**Sulfur vacancies: outward shift of the neighbours and maximum gap near the Fermi level**

For 15 sulfur vacancies, the outward shift of the neighbours and maximum gap near the Fermi level below were computed with PBEsol using the unnamed code.

<table>
<tr><th>crystal</th><th>crystal structure</th><th>defect</th><th>mean outward shift of neighbours (Å)</th><th>max. gap near the Fermi level (eV)</th></tr>
<tr><td>Al2H2SO3</td><td>–</td><td>S vacancy, sheet, cell of 31 atoms</td><td>−1.4</td><td>3.0</td></tr>
<tr><td>La3SO3</td><td>R-3</td><td>S vacancy, cell of 27 atoms</td><td>0.0</td><td>2.4</td></tr>
<tr><td>ZrHfSO3</td><td>Pmm2</td><td>S vacancy, cell of 23 atoms</td><td>−0.3</td><td>1.6</td></tr>
<tr><td>SiS</td><td>–</td><td>S vacancy, sheet, cell of 47 atoms</td><td>−0.2</td><td>0.2</td></tr>
<tr><td>MgZnCd2S4</td><td>Pm</td><td>S vacancy (next to 3 Cd and 1 Mg), cell of 31 atoms</td><td>−0.1</td><td>2.2</td></tr>
<tr><td>ZnCdSeS</td><td>Pmm2</td><td>S vacancy, +0.75% biaxial strain in the (100) plane, cell of 31 atoms</td><td>−0.1</td><td>1.5</td></tr>
<tr><td>Pb3SeS2</td><td>Immm</td><td>S vacancy, cell of 29 atoms</td><td>0.0</td><td>0.2</td></tr>
<tr><td>ZnGa2S4</td><td>I-4</td><td>S vacancy, cell of 34 atoms</td><td>−0.1</td><td>2.2</td></tr>
<tr><td>W2MoS6</td><td>–</td><td>S vacancy (next to 2 Mo and 1 W), sheet, cell of 26 atoms</td><td>0.0</td><td>1.0</td></tr>
<tr><td>W4SeS7</td><td>–</td><td>S vacancy (site 1 of 3), sheet, cell of 35 atoms</td><td>0.0</td><td>1.3</td></tr>
<tr><td>Ge2SeS</td><td>–</td><td>S vacancy, sheet, cell of 31 atoms</td><td>−0.3</td><td>0.6</td></tr>
<tr><td>Hg4TeS3</td><td>P-43m</td><td>S vacancy, cell of 31 atoms</td><td>0.1</td><td>0.5</td></tr>
<tr><td>Ta4SeS3N4</td><td>I4mm</td><td>S vacancy (next to 4 N, 4 S and 5 Ta), cell of 23 atoms</td><td>−0.1</td><td>0.5</td></tr>
<tr><td>PtS</td><td>P4_2/mmc</td><td>S vacancy, −0.75% biaxial strain in the (001) plane, cell of 31 atoms</td><td>−0.1</td><td>0.6</td></tr>
<tr><td>CdHgS2</td><td>R3m</td><td>S vacancy (next to 1 Cd and 3 Hg), cell of 27 atoms</td><td>−0.3</td><td>1.1</td></tr>
</table>

For the 3 crystals that contain oxygen, the maximum gap near the Fermi level averages 2.3 eV. For the others it averages 1.0 eV. The maximum gap near the Fermi level does not follow the outward shift of the neighbours in any clear way here.